Crystals that contain potassium: calculated density, band gap and mean nearest-neighbour distance

Using AM05 in VASP, we computed the density, band gap and mean nearest-neighbour distance of 11 crystals that contain potassium. The table summarizes what came out. The mean atomic mass in the table is not a calculated result. It follows directly from the formula.

```
crystal,structure,mean atomic mass (u),density (g/cm³),band gap (eV),mean nearest-neighbour distance (Å)
KBaI2Br,P4/mmm,102.03,3.03,3.421,3.4962
K2Se,antifluorite,52.39,2.29,2.224,3.3328
KCdI2Br,P4/mmm,97.04,4.18,0.000,3.0908
KLiSe,P4/nmm,41.67,2.84,2.627,2.8681
KGaTe2,I-42d,91.01,4.12,1.427,2.8468
K2Na3Ag3Se4,Cm,65.56,3.87,0.980,2.7413
KLaO2,R-3m,52.50,4.73,3.852,2.5507
K2NaScF6,Fm-3m,26.01,2.77,6.925,2.2399
KNbO3,cubic perovskite,36.00,4.71,1.512,2.1600
K2LiFeF6,P-3m1,25.50,2.88,1.268,2.1433
KScRu2O6,P4/mmm,38.22,5.60,0.000,2.0593
```

Sorting by mean nearest-neighbour distance and by mean atomic mass gives broadly similar orders, since crystals with a larger mean nearest-neighbour distance tend to have a higher mean atomic mass. A counterexample: K2Se (mean nearest-neighbour distance 3.3328 Å, mean atomic mass 52.39 u) and KGaTe2 (mean nearest-neighbour distance 2.8468 Å, mean atomic mass 91.01 u). The mean nearest-neighbour distance of K2Se is larger, yet its mean atomic mass is lower. KLiSe and KGaTe2 are close in mean nearest-neighbour distance, at 2.8681 Å and 2.8468 Å, while their mean atomic mass differs noticeably: 41.67 u for KLiSe, 91.01 u for KGaTe2. The largest mean nearest-neighbour distance in the table belongs to KBaI2Br, and the smallest mean nearest-neighbour distance belongs to KScRu2O6.